### Calculated gap between filled and empty levels and defect formation energy of selenium interstitials in crystals that contain selenium

Listed below are 14 selenium interstitials in crystals that contain selenium with their gap between filled and empty levels and defect formation energy. The values were calculated in GPAW 26.7.0 at the r2SCAN level.

| crystal | crystal structure | defect | gap between filled and empty levels (eV) | defect formation energy (eV) |
|---|---|---|---|---|
| Rb2Li2SeS | P2_1/m | Se interstitial, cell of 25 atoms | 3.0 | 1.04 |
| GeSn2Te2Se | P3m1 | Se interstitial, cell of 25 atoms | 0.3 | 1.35 |
| GeSnSeS | R3m | Se interstitial, cell of 29 atoms | 0.3 | 1.36 |
| Cd3HgSeS3 | P3m1 | Se interstitial, cell of 33 atoms | 0.6 | 1.47 |
| Zn3Cd3SeS5 | Cm | Se interstitial, cell of 25 atoms | 1.5 | 1.61 |
| Sr2ZrCu2Se5 | C2/m | Se interstitial, cell of 31 atoms | 0.6 | 1.63 |
| BaSe3 | P-42_1m | Se interstitial, cell of 33 atoms | 0.9 | 1.69 |
| Zn3Te2Se | P3m1 | Se interstitial, cell of 25 atoms | 1.4 | 1.77 |
| Sn3TeSeS | P3m1 | Se interstitial, cell of 25 atoms | 0.1 | 1.93 |
| VCu3Se4 | P-43m | Se interstitial, cell of 33 atoms | 0.6 | 2.20 |
| K2Se3 | Cmc2_1 | Se interstitial, cell of 31 atoms | 1.0 | 2.31 |
| Zn6TeSe3S2 | Pm | Se interstitial, cell of 25 atoms | 1.4 | 2.48 |
| Be4TeSe3 | P-43m | Se interstitial, cell of 33 atoms | 2.2 | 2.83 |
| Al2Se3 | R3 | Se interstitial, cell of 31 atoms | 0.9 | 2.93 |

- The gap between filled and empty levels and the defect formation energy appeared unrelated across the table.
- The 3 crystals that contain tin had a mean gap between filled and empty levels of 0.2 eV, the others one of 1.3 eV.
- The gap between filled and empty levels ranged from 0.1 eV for the Se interstitial in Sn3TeSeS to 3.0 eV for the Se interstitial in Rb2Li2SeS.

The defects were neutral, and their energies were for atoms exchanged with the pure elements.